**Drude plasma energy and c-axis product of resistivity and mean free path in a set of crystals of space group P4/mmm**

We used FLEUR MaX-R8.1 with PBE to calculate the Drude plasma energy and c-axis product of resistivity and mean free path of 8 crystals of space group P4/mmm. The table shows what came out.

```
crystal,Drude plasma energy (eV),c-axis product of resistivity and mean free path (×10⁻¹⁶ Ω m²)
CoPd,6.5,6.44
CuPt,6.5,9.25
AuPt,6.7,9.56
NiIr,7.1,5.18
PdRh,7.4,3.98
PtIr,8.3,3.64
AgAu,8.4,10.31
AlAg,8.5,8.28
```

We looked for a link between the Drude plasma energy and the c-axis product of resistivity and mean free path, but in this table there is no clear one. The largest c-axis product of resistivity and mean free path we found belongs to AgAu, at 10.31 ×10⁻¹⁶ Ω m². The smallest belongs to PtIr, at 3.64 ×10⁻¹⁶ Ω m².